Calculated band gap, formation energy, volume per atom and effective electron mass for crystals that contain tellurium

Calculated here with r2SCAN+D3(BJ) in VASP 6.6.1: band gap, formation energy, volume per atom and effective electron mass of 12 crystals that contain tellurium, one row per crystal.

| crystal | band gap (eV) | formation energy (eV/atom) | volume per atom (Å³) | electron mass (mₑ) |
|---|---|---|---|---|
| Li2TeO3 (Cmm2) | 2.801 | -1.744 | 14.194 | 0.808 |
| W2Mo2Te5S3 (Pm) | 0.751 | -0.460 | 23.014 | 0.663 |
| Mg2In2Te2S3 (P-3m1) | 1.509 | -1.007 | 26.005 | 0.323 |
| Al5Ga3Te3Se3S2 (Pm) | 1.296 | -0.665 | 26.189 | 0.504 |
| Al7GaTe3Se3S2 (Pm) | 1.344 | -0.677 | 26.311 | 0.577 |
| Al8Te3Se3S2 (Pm) | 1.256 | -0.683 | 26.416 | 0.570 |
| GaSb3Te2Se2S2 (Cm) | 0.532 | -0.269 | 27.256 | 0.358 |
| Si2TeS3 (Cm) | 2.160 | -0.598 | 27.705 | 0.801 |
| Bi2TeSeS (C2/m) | 0.600 | -0.406 | 30.000 | 0.134 |
| Bi4Te4SeS (P2/m) | 0.565 | -0.348 | 32.395 | 0.109 |
| In2TeSe (P-3m1) | 0.627 | -0.538 | 32.756 | 0.102 |
| BiSb5Te9 (Cm) | 0.353 | -0.156 | 33.118 | 0.115 |

At the top of the range sits Li2TeO3, with an effective electron mass of 0.808 mₑ. In2TeSe is at the bottom with 0.102 mₑ. On the whole, volume per atom and effective electron mass move in opposite directions. Where the volume per atom is larger, the effective electron mass is mostly smaller. An exception is Si2TeS3 against Mg2In2Te2S3. Its volume per atom is larger (27.705 Å³ against 26.005 Å³), yet its effective electron mass is larger (0.801 mₑ against 0.323 mₑ). With almost equal volume per atom, 27.256 Å³ for GaSb3Te2Se2S2 and 27.705 Å³ for Si2TeS3, the two still end up far apart in effective electron mass, at 0.358 mₑ and 0.801 mₑ.